## On the band gap and volume per atom of crystals of four elements

The table below lists the band gap and volume per atom of 11 crystals of four elements, as calculated with r2SCAN+rVV10 in the unnamed plane-wave code. No calculation was needed for the mean atomic mass, which was derived from the formula of each crystal.

```
crystal             band gap (eV)  volume per atom (Å³)  mean atomic mass (u)
Si3GeSn4O16 (Immm)          2.702                 9.991                  37.0
Li2BiAsO6 (R3)              2.223                10.698                  39.4
ScFeBi2O6 (R3)              1.938                12.945                  61.5
Al3GaAs2P2 (R3m)            1.696                21.496                  45.3
MgZn2Ge3O6 (P3m1)           0.677                14.664                  39.1
LuYNi2Sb2 (P-4m2)           0.343                20.376                 104.1
WSnSe2S2 (P-6m2)            0.000                21.256                  87.4
HfSi3Ge2C2 (P3m1)           0.000                14.935                  54.0
Sc2GeTe2S2 (Imm2)           0.000                24.759                  68.8
Ti2MoSe2S4 (P3m1)           0.000                19.578                  53.1
Al4B4AsN7 (Pm)              0.000                12.238                  20.3
```

Crystals with a higher mean atomic mass tended to have a larger volume per atom as well. Compared with Al3GaAs2P2, ScFeBi2O6 had a higher mean atomic mass, 61.5 u against 45.3 u, and yet a smaller volume per atom, 12.945 Å³ against 21.496 Å³, contrary to the tendency. No crystal in the table exceeded Sc2GeTe2S2 in volume per atom (24.759 Å³), and none fell below Si3GeSn4O16 (9.991 Å³). A mean volume per atom of 21.864 Å³ was found for the 3 crystals that contain sulfur, against 14.668 Å³ for the rest.